We now look at 10 crystals that contain oxygen. Their formation energy, volume per atom and minimum direct gap, as given below, come from r2SCAN+rVV10 calculations carried out in the unnamed plane-wave code. The mean atomic mass follows from the formula and does not depend on the calculations.

| crystal | structure | formation energy (eV/atom) | mean atomic mass (u) | volume per atom (Å³) | minimum direct gap (eV) |
|---|---|---|---|---|---|
| BeO | P4_2/mnm | -3.01 | 13 | 7.1 | 8.088 |
| MgCo2O4 | Pmmn | -1.82 | 29 | 9.4 | 1.469 |
| MgZnO2 | R3m | -2.26 | 30 | 11.7 | 1.951 |
| Ti3SnPb2O9 | P-3m1 | -2.53 | 55 | 12.0 | 1.609 |
| Lu2Si2O7 | C2/m | -3.54 | 47 | 12.4 | 5.225 |
| KLaTiO4 | P4/nmm | -3.33 | 41 | 14.0 | 3.040 |
| La3YO6 | Cm | -3.76 | 60 | 15.5 | 4.325 |
| MgZn2Sn3O6 | P3m1 | -1.49 | 51 | 15.8 | 1.081 |
| K2Ge2Pb2O7 | P-3 | -1.80 | 58 | 17.2 | 3.668 |
| Cs2Ge2O3 | R-3m | -1.56 | 66 | 22.9 | 1.372 |

There is a general tendency for the minimum direct gap to be smaller in crystals whose formation energy is higher. Not every pair follows this. Although K2Ge2Pb2O7 has a higher formation energy than Ti3SnPb2O9 (-1.80 eV/atom against -2.53 eV/atom), its minimum direct gap is larger (3.668 eV against 1.609 eV). Likewise, BeO and La3YO6 do not follow the tendency. With -3.01 eV/atom, the formation energy of BeO is higher than the -3.76 eV/atom of La3YO6, but its minimum direct gap of 8.088 eV is larger than the 4.325 eV found for La3YO6.